Computed density and volume per atom of crystals that contain iodine

The table lists 8 crystals that contain iodine with their density and volume per atom, calculated with PBE in VASP 6.6.1. The formula alone fixes the mean atomic mass, so this column is not a calculated result.

```
crystal         structure  density (g/cm³)  volume per atom (Å³)  mean atomic mass (u)
Cd2I3               P-6m2             4.60                 43.73                121.10
Na3I2                R-3c             2.49                 43.09                 64.55
PbI3           Cu3Au type             6.69                 36.47                146.98
Sr2ScI5            P4/mmm             4.93                 35.96                106.84
CuI2            CdI2 type             5.14                 34.20                105.78
TlCuI3   cubic perovskite             6.31                 34.12                129.73
WI              CsCl type            13.43                 19.21                155.37
Al3S4I              I-43m             3.66                 19.07                 42.01
```

The highest density belongs to WI, at 13.43 g/cm³. The lowest belongs to Na3I2, at 2.49 g/cm³. Crystals with a higher mean atomic mass mostly have a higher density as well. The tendency does not hold for Cd2I3 and CuI2. Although Cd2I3 has the higher mean atomic mass, 121.10 u compared with 105.78 u, its density of 4.60 g/cm³ is lower than the 5.14 g/cm³ of CuI2. The volume per atom of Cd2I3 is 43.73 Å³, compared with 34.20 Å³ for CuI2. This explains why Cd2I3 is less dense despite its heavier atoms, because density equals mean atomic mass divided by volume per atom.

A slight overestimate of volume is typical of PBE, so its densities come out slightly too low.